**Calculated maximum zone-centre phonon frequency without LO shift, mean nearest-neighbour distance and minimum optical phonon frequency for crystals of two elements**

We calculated the maximum zone-centre phonon frequency without LO shift, mean nearest-neighbour distance and minimum optical phonon frequency of 16 crystals of two elements with HSE06, using the unnamed code, and the results are collected in the table. The mean atomic mass comes straight from the formula and is not an outcome of the calculations.

```
crystal  structure  max. phonon at Γ, no LO shift (cm⁻¹)  mean atomic mass (u)  mean nearest-neighbour distance (Å)  min. optical phonon at Γ (cm⁻¹)
Ba3Co         Cmmm                                   103                117.73                               3.0035                            −40.8
BaPb2    CdI2 type                                   108                183.91                               3.2413                             74.3
Pt4Mo         I4/m                                   177                175.25                               2.7300                            114.6
TiAu4         I4/m                                   211                167.15                               2.7981                             68.2
In2Se3        C2/m                                   231                 93.31                               2.6167                            −49.4
Ti2Ni       I4/mcm                                   282                 51.48                               2.5253                            116.2
Sc4O         Pm-3m                                   296                 39.16                               2.4698                            203.1
TiSe2       rutile                                   332                 68.60                               2.4750                            −68.1
V7Co        I4/mmm                                   338                 51.94                               2.5080                            135.6
TiC        WC type                                   413                 29.94                               2.1995                           −180.9
WSi2          Fddd                                   420                 80.00                               2.5884                            175.5
Mn2P        I4/mcm                                   518                 46.95                               2.2432                           −556.4
Sc3N2         R-3m                                   538                 32.58                               2.1999                            131.9
MoC       P6_3/mmc                                   726                 53.98                               2.1769                            156.4
HfO2        Pca2_1                                   745                 70.16                               2.0623                            122.8
Al4C3         R-3m                                   890                 20.57                               1.9601                            177.8
```

The largest mean nearest-neighbour distance in the table belongs to BaPb2, at 3.2413 Å, and the smallest to Al4C3, at 1.9601 Å. If we compare the maximum zone-centre phonon frequency without LO shift with the mean nearest-neighbour distance, the one generally rises as the other falls, though not in every case. The tendency does not always hold. For WSi2 the maximum zone-centre phonon frequency without LO shift is 420 cm⁻¹, for Sc4O it is 296 cm⁻¹. The mean nearest-neighbour distance of WSi2 is 2.5884 Å, which is larger than the 2.4698 Å of Sc4O. We see the same kind of departure with Mn2P and TiC. Here the maximum zone-centre phonon frequency without LO shift is higher for Mn2P (518 cm⁻¹) than for TiC (413 cm⁻¹), and still the mean nearest-neighbour distance of Mn2P is larger, at 2.2432 Å as opposed to 2.1995 Å for TiC. If we look down the frequency column and find a negative number, we should take it as an imaginary frequency. That is the sign that the structure would not remain stable in this arrangement.